Density, band gap and volume per atom for a set of crystals of space group I-42m that contain oxygen

The table below lists the density, band gap and volume per atom of 19 crystals of space group I-42m that contain oxygen, as calculated with PBEsol in Quantum ESPRESSO.

| crystal | density (g/cm³) | band gap (eV) | volume per atom (Å³) |
|---|---|---|---|
| Li3NbO8 | 3.186 | 2.48 | 10.5 |
| Rb2KTaO8 | 4.518 | 3.21 | 15.9 |
| La2CrO6 | 5.073 | 2.32 | 15.5 |
| Cs3TaO8 | 5.311 | 3.27 | 18.4 |
| ZrTi2GeO8 | 5.355 | 2.72 | 10.0 |
| AgIO4 | 5.371 | 0.00 | 15.4 |
| SrZrAl2O6 | 5.401 | 2.85 | 10.1 |
| Zr3TiO8 | 5.701 | 3.43 | 10.9 |
| BaSrZr2O6 | 5.902 | 3.54 | 14.2 |
| BaNbAl2O6 | 5.957 | 0.00 | 10.6 |
| Ba6AlGaO10 | 5.958 | 0.00 | 16.7 |
| GaCd2AgO4 | 6.578 | 0.00 | 14.7 |
| TiSn3O8 | 6.695 | 1.92 | 11.0 |
| Zr2HfTiO8 | 6.841 | 3.46 | 10.9 |
| ZrSn3O8 | 6.981 | 1.85 | 11.4 |
| Zr3HfO8 | 7.273 | 4.13 | 11.0 |
| LiHf2SbO6 | 7.588 | 1.79 | 12.7 |
| LaAl2BiO6 | 7.719 | 2.52 | 10.7 |
| HfSn3O8 | 8.089 | 1.79 | 11.3 |

Within this table, the band gap gives no clear indication of the density. A similar band gap does not imply a similar density: Li3NbO8 and LaAl2BiO6, at 2.48 eV and 2.52 eV, have a density of 3.186 g/cm³ and 7.719 g/cm³ respectively. Along TiSn3O8 6.695 g/cm³, ZrSn3O8 6.981 g/cm³, HfSn3O8 8.089 g/cm³, where only one element moves down its group, each step is accompanied by a rise in the density.